Below are 8 sheets that contain tungsten. For each, the mean nearest-neighbour distance and energy above the bulk were calculated. The calculations used SevenNet-0+D3(BJ) in SevenNet.

| crystal | form | mean nearest-neighbour distance (Å) | energy above the bulk (J/m²) |
|---|---|---|---|
| WMoSeS3 | 2 layers | 2.423 | 0.5 |
| WMoSe4 | single layer | 2.535 | 0.6 |
| W2SeS3 | single layer | 2.422 | 0.5 |
| Cu2WP2Cl2 | 4 layers | 2.282 | 0.5 |
| WMoS4 | 3 layers | 2.406 | 0.5 |
| WS2 | 4 layers | 2.410 | 0.5 |
| WSe2 | single layer | 2.541 | 0.6 |
| WMoTe4 | single layer | 2.724 | 0.6 |

The mean nearest-neighbour distance is largest for WMoTe4 and smallest for Cu2WP2Cl2. The values are 2.724 Å and 2.282 Å. Crystals with a higher energy above the bulk mostly have a larger mean nearest-neighbour distance as well.